Computed values of minimum optical phonon frequency, mean nearest-neighbour distance, minimum direct gap and maximum zone-centre phonon frequency without LO shift for crystals of three elements

This table gives calculated values of the minimum optical phonon frequency, mean nearest-neighbour distance, minimum direct gap and maximum zone-centre phonon frequency without LO shift for 11 crystals of three elements, with every calculation done in VASP 6.6.1 at the PBE level.

```
crystal                    min. optical phonon at Γ (cm⁻¹)  mean nearest-neighbour distance (Å)  minimum direct gap (eV)  max. phonon at Γ, no LO shift (cm⁻¹)
BaCaF4 (P4/mmm)                                        123                                 2.49                      6.5                                351.10
LaLuF6 (P2/m)                                          −54                                 2.27                      6.5                                444.41
BaCO3 (R3m)                                            126                                 1.60                      4.5                               1375.23
CsCdF3 (cubic perovskite)                               75                                 2.47                      4.1                                341.25
GeSnN2 (R3m)                                            90                                 1.97                      1.5                                755.88
ScSbO4 (Cmmm)                                          119                                 2.02                      1.4                                731.34
NbRuSb (half-Heusler)                                  181                                 2.68                      1.4                                222.74
Sc3InN4 (Pmm2)                                          81                                 2.15                      1.4                                585.68
MgZn5O6 (P31m)                                          97                                 2.00                      1.1                                517.60
TiTeO4 (Cmmm)                                         −328                                 2.02                      1.0                                647.40
Sc2GeSe4 (I-4m2)                                       −25                                 2.69                      0.7                                246.81
```

There is a tendency in the table for a larger mean nearest-neighbour distance to go together with a lower maximum zone-centre phonon frequency without LO shift, even if not every crystal fits it. An example that breaks the trend is ScSbO4, whose mean nearest-neighbour distance of 2.02 Å is larger than the 2.00 Å of MgZn5O6, but whose maximum zone-centre phonon frequency without LO shift of 731.34 cm⁻¹ is higher than the 517.60 cm⁻¹ of MgZn5O6.

Following the usual convention, imaginary phonon frequencies are listed in the table as negative values, and any such value shows that the structure is unstable in this form.